**Mean nearest-neighbour distance and surface energy for a set of films that contain vanadium**

The mean nearest-neighbour distance and surface energy shown below were computed for 11 films that contain vanadium using PET-OMat-S in UPET.

<table>
<tr><th>crystal</th><th>crystal structure</th><th>film</th><th>mean nearest-neighbour distance (Å)</th><th>surface energy (J/m²)</th></tr>
<tr><td>V2N(110)</td><td>I4_1/amd</td><td>4.2 Å</td><td>1.8868</td><td>2.68</td></tr>
<tr><td>Zr2Ti2VN5(010)</td><td>Imm2</td><td>6.5 Å</td><td>2.1234</td><td>1.05</td></tr>
<tr><td>Sc2V(11-20)</td><td>P-6m2</td><td>7.0 Å</td><td>2.7729</td><td>1.26</td></tr>
<tr><td>VO2(100)</td><td>P4_2/mnm</td><td>11.5 Å</td><td>1.8781</td><td>1.03</td></tr>
<tr><td>TiVSi4(001)</td><td>P2/c</td><td>4.1 Å</td><td>2.4129</td><td>2.17</td></tr>
<tr><td>MgVO3(110)</td><td>Cmcm</td><td>4.7 Å</td><td>1.7680</td><td>1.21</td></tr>
<tr><td>V3S4(0001)</td><td>P6_3/m</td><td>6.4 Å</td><td>2.2645</td><td>0.81</td></tr>
<tr><td>V2C(11-20)</td><td>CdI2 type</td><td>7.2 Å</td><td>1.9788</td><td>3.36</td></tr>
<tr><td>Hf2VC3(100)</td><td>C2/m</td><td>6.8 Å</td><td>2.1682</td><td>1.67</td></tr>
<tr><td>V2Cd2O7(110)</td><td>C2/m</td><td>10.9 Å</td><td>1.8338</td><td>0.36</td></tr>
<tr><td>VWC(100)</td><td>Pmn2_1</td><td>5.9 Å</td><td>2.0047</td><td>3.32</td></tr>
</table>

Among these crystals, V2C(11-20) has the highest surface energy, at 3.36 J/m², while V2Cd2O7(110) has the lowest, at 0.36 J/m². The mean nearest-neighbour distance does not follow the surface energy in any recognizable way across these crystals. The mean surface energy is 2.78 J/m² among the 3 crystals that contain carbon and 1.32 J/m² among the remaining ones.